Computed mean nearest-neighbour distance, density and minimum direct gap for a set of crystals of space group I4/mmm

For 15 crystals of space group I4/mmm, the table gives the mean nearest-neighbour distance, density and minimum direct gap as calculated with LAK. The calculations were run in VASP 6.6.1. The mean atomic mass follows from the formula of each crystal, so it is known before any calculation is run.

```
crystal,mean atomic mass (u),mean nearest-neighbour distance (Å),density (g/cm³),minimum direct gap (eV)
Ca2ZrO4,33.6,2.106,3.8,4.12
K2ZnH4,21.1,2.124,2.4,3.31
Y2Sc2GaN5,40.7,2.180,5.2,0.94
NaAgO,49.0,2.182,4.6,1.75
K2MgH4,15.2,2.224,1.6,4.51
YSc2N3,36.8,2.247,4.7,0.90
Ba2ZrO4,61.4,2.275,5.9,3.91
K2CdH4,27.8,2.279,2.8,3.49
Sc2TeO2,49.9,2.360,4.9,2.06
Ba3In2O5F2,63.3,2.369,6.1,3.35
Ba3Y2O5F2,59.0,2.405,5.3,3.93
Sr2TiBr2N2,58.7,2.478,4.7,0.73
NaAgS,54.3,2.508,3.2,2.88
Bi2SeO2,105.8,2.545,9.0,1.74
Ca4Bi2O,84.9,2.728,5.1,1.30
```

The largest mean nearest-neighbour distance in the table belongs to Ca4Bi2O (2.728 Å), and the smallest to Ca2ZrO4 (2.106 Å). The mean nearest-neighbour distance mostly follows the mean atomic mass, so that a higher mean atomic mass tends to come with a larger mean nearest-neighbour distance. K2CdH4 and NaAgO are one counterexample. The mean atomic mass of NaAgO (49.0 u) is higher than that of K2CdH4 (27.8 u), but the mean nearest-neighbour distance of NaAgO (2.182 Å) is smaller than that of K2CdH4 (2.279 Å). Ca2ZrO4 and K2MgH4 also depart from the tendency: the mean atomic mass is higher for Ca2ZrO4 (33.6 u) than for K2MgH4 (15.2 u), whereas the mean nearest-neighbour distance is smaller for Ca2ZrO4 (2.106 Å) than for K2MgH4 (2.224 Å).